**Point defects in crystals that contain carbon: calculated substitution energy, maximum gap near the Fermi level, change in volume per atom and distance to the site's neighbours**

The table below lists substitution energy, maximum gap near the Fermi level, change in volume per atom and distance to the site's neighbours for 6 point defects in crystals that contain carbon. All values were calculated with PBE in the unnamed code.

```
crystal  crystal structure                                                                 defect  substitution energy (eV)  max. gap near the Fermi level (eV)  change in volume (%)  mean distance to neighbours (Å)
Na2CO3                C2/m                                              B-doped, cell of 48 atoms                     −0.58                               3.726                 0.546                            1.368
SiC                 P6_3mc                                             Al-doped, cell of 32 atoms                      1.63                               2.050                 1.017                            1.986
HfSiC2                  Cm  Sc-doped, −1.5% biaxial strain in the (11-20) plane, cell of 32 atoms                      0.98                               1.032                −0.161                            2.148
HfSi5C6                 Pm                                              B-doped, cell of 24 atoms                      1.73                               0.804                 1.888                            1.999
Si3PbC4               P3m1                                             Ta-doped, cell of 32 atoms                     −3.76                               0.780                −1.620                            2.067
Al2CS                  R3m    P-doped, −3.6% biaxial strain in the (0001) plane, cell of 28 atoms                      0.17                               0.566                 0.876                            2.274
```

The substitution energy and the change in volume per atom broadly rise together: where the substitution energy is higher, the change in volume per atom is mostly larger. An exception appears for Sc-doped HfSiC2 and B-doped Na2CO3, where Sc-doped HfSiC2 has the higher substitution energy (0.98 eV against −0.58 eV) but a smaller change in volume per atom (−0.161 % against 0.546 %). The change in volume per atom ranges from −1.620 % for Ta-doped Si3PbC4 to 1.888 % for B-doped HfSi5C6.